## Change in volume per atom, distance to the site's neighbours and substitution energy of tin-doped crystals

Table of change in volume per atom, distance to the site's neighbours and substitution energy for 15 tin-doped crystals. The calculations were done in UPET 0.3.1 with PET-OMAD-S.

| crystal | crystal structure | defect | change in volume (%) | mean distance to neighbours (Å) | substitution energy (eV) |
|---|---|---|---|---|---|
| La2Sb | I4/mmm | Sn-doped, cell of 30 atoms | 0.3 | 3.3693 | 0.75 |
| Sc6FeSb2 | P-62m | Sn-doped, cell of 27 atoms | 0.2 | 3.0051 | 0.64 |
| Zn2Al5 | C2/m | Sn-doped, +1.5% biaxial strain in the (001) plane, cell of 35 atoms | 1.2 | 2.9563 | 0.32 |
| In2SbAs | P-4m2 | Sn-doped, cell of 32 atoms | 0.3 | 2.7421 | 0.30 |
| AlGa2Sb2As | P3m1 | Sn-doped, cell of 24 atoms | 1.8 | 2.7348 | 0.55 |
| InRh | CsCl type | Sn-doped, cell of 32 atoms | 0.1 | 2.7285 | 0.07 |
| KCu4As2 | R-3m | Sn-doped, cell of 28 atoms | 2.0 | 2.6886 | 0.61 |
| AlNi | R-3m | Sn-doped, cell of 32 atoms | 2.1 | 2.6749 | 1.13 |
| InAs | zinc blende | Sn-doped, cell of 32 atoms | 0.3 | 2.6411 | 0.36 |
| SrAl2Si2 | P-3m1 | Sn-doped, cell of 30 atoms | 1.3 | 2.6361 | 0.62 |
| NiSb | NiAs type | Sn-doped, cell of 32 atoms | -0.1 | 2.6121 | -0.08 |
| Ga3Sb2As | P3m1 | Sn-doped, +3% biaxial strain in the (0001) plane, cell of 24 atoms | 0.1 | 2.6045 | 0.70 |
| PdAs2 | Pa-3 | Sn-doped, cell of 24 atoms | 1.6 | 2.5976 | 0.34 |
| AlGeP | P3m1 | Sn-doped, cell of 24 atoms | 2.0 | 2.5677 | 0.47 |
| ScInCu2O4 | P-3m1 | Sn-doped, cell of 32 atoms | 1.2 | 2.1222 | 5.97 |

Of all crystals in the table, Sn-doped La2Sb has the largest distance to the site's neighbours (3.3693 Å) and Sn-doped ScInCu2O4 the smallest distance to the site's neighbours (2.1222 Å). Sorting by distance to the site's neighbours leaves the change in volume per atom column without any clear trend. For Sn-doped SrAl2Si2 and Sn-doped NiSb the distance to the site's neighbours is close, 2.6361 Å against 2.6121 Å. The change in volume per atom is not: 1.3 % against -0.1 %. The defects are neutral, and their energies are for atoms exchanged with the pure elements.